Calculations with PBE, carried out in VASP 6.6.1, gave the mean nearest-neighbour distance and density of 7 crystals that contain tungsten shown in the table. Unlike the other columns, the mean atomic mass was derived from the chemical formula rather than from the calculations.

| crystal | structure | mean nearest-neighbour distance (Å) | density (g/cm³) | mean atomic mass (u) |
|---|---|---|---|---|
| W4MoN5 | Amm2 | 2.1926 | 14.47 | 90.1 |
| Ti2WSiC2 | P6_3mc | 2.2084 | 7.67 | 55.3 |
| NiWGe | P4/nmm | 2.4366 | 12.62 | 105.1 |
| Zr2PtWSi4 | Pm | 2.5296 | 8.41 | 84.2 |
| NaW7 | P-4m2 | 2.6182 | 16.43 | 163.7 |
| W5Mo3 | P2 | 2.7470 | 15.62 | 150.9 |
| InW | CsCl type | 2.8746 | 13.56 | 149.3 |

When the crystals were compared pairwise, the one with the larger mean nearest-neighbour distance usually also had the higher mean atomic mass. Compared with NaW7, InW had a larger mean nearest-neighbour distance (2.8746 Å against 2.6182 Å) but a lower mean atomic mass (149.3 u against 163.7 u), contrary to the trend. Of the crystals in the table, InW had the largest mean nearest-neighbour distance (2.8746 Å) and W4MoN5 the smallest mean nearest-neighbour distance (2.1926 Å).